For 6 crystals of space group Amm2, minimum direct gaps were computed at the r2SCAN level using GPAW 26.7.0 and are summarized in the table. Structural relaxation was performed with PBEsol before the property calculations. Unlike the other columns, the mean atomic mass follows from the chemical formula rather than from calculation.

| crystal | minimum direct gap (eV) | mean atomic mass (u) |
|---|---|---|
| Li2TaNbO6 | 3.952 | 38.4 |
| BaSrTi2O6 | 2.714 | 41.7 |
| KNaTa2O6 | 2.854 | 52.0 |
| Ba2HfTiO6 | 3.448 | 59.7 |
| MgZnCd2Se4 | 1.601 | 78.8 |
| Ag2BrCl | 2.076 | 82.8 |

The largest minimum direct gap is found for Li2TaNbO6, the smallest minimum direct gap for MgZnCd2Se4. The data show a general trend of minimum direct gap falling with increasing mean atomic mass. Ba2HfTiO6 deviates from this trend: its mean atomic mass (59.7 u) exceeds that of BaSrTi2O6 (41.7 u), yet its minimum direct gap (3.448 eV) is larger than that of BaSrTi2O6 (2.714 eV).